Computed density, mean nearest-neighbour distance and formation energy of crystals of space group C2/c

For 15 crystals of space group C2/c, the table reports the density, mean nearest-neighbour distance and formation energy. These are calculated values: UPET 0.3.1 was used with PET-OMAD-S throughout. The mean atomic mass needs no calculation. It is given by the formula of each crystal.

```
crystal    density (g/cm³)  mean nearest-neighbour distance (Å)  formation energy (eV/atom)  mean atomic mass (u)
SrSe2C2N2             3.51                               1.5644                      -0.312                 42.51
BaC2                  3.94                               1.8167                       0.153                 53.78
Hf2TiN3              11.52                               2.1822                      -1.930                 74.48
ScPS2                 3.06                               2.2701                      -0.922                 35.01
Si5Ge3                3.56                               2.3657                       0.008                 44.79
Hg2P3Cl               6.81                               2.4088                      -0.236                 88.26
AlInS2                3.69                               2.4335                      -0.805                 51.48
Al5Cu6                5.47                               2.4429                      -0.121                 46.93
KSbS2                 3.27                               2.6240                      -0.748                 56.24
MgZn2                 5.36                               2.7515                      -0.039                 51.69
TaNbW2               16.12                               2.7726                      -0.034                160.38
Pb3TeSe2              8.35                               3.0619                      -0.467                151.19
Na3Bi2                5.37                               3.1790                      -0.297                 97.39
K3Bi2                 4.42                               3.3402                      -0.343                107.05
Rb3Bi2                4.97                               3.4149                      -0.324                134.87
```

The largest mean nearest-neighbour distance in the table belongs to Rb3Bi2, at 3.4149 Å. The smallest belongs to SrSe2C2N2, at 1.5644 Å. There is a tendency, with some exceptions, for the mean nearest-neighbour distance to be larger in crystals where the mean atomic mass is higher. Hf2TiN3 and Al5Cu6 go against this tendency. The mean atomic mass of Hf2TiN3 (74.48 u) is higher than that of Al5Cu6 (46.93 u), yet its mean nearest-neighbour distance (2.1822 Å) is smaller than the mean nearest-neighbour distance of Al5Cu6 (2.4429 Å). The series Na3Bi2 3.1790 Å, K3Bi2 3.3402 Å, Rb3Bi2 3.4149 Å replaces one element by the next heavier member of its group each time. The mean nearest-neighbour distance increases at each step.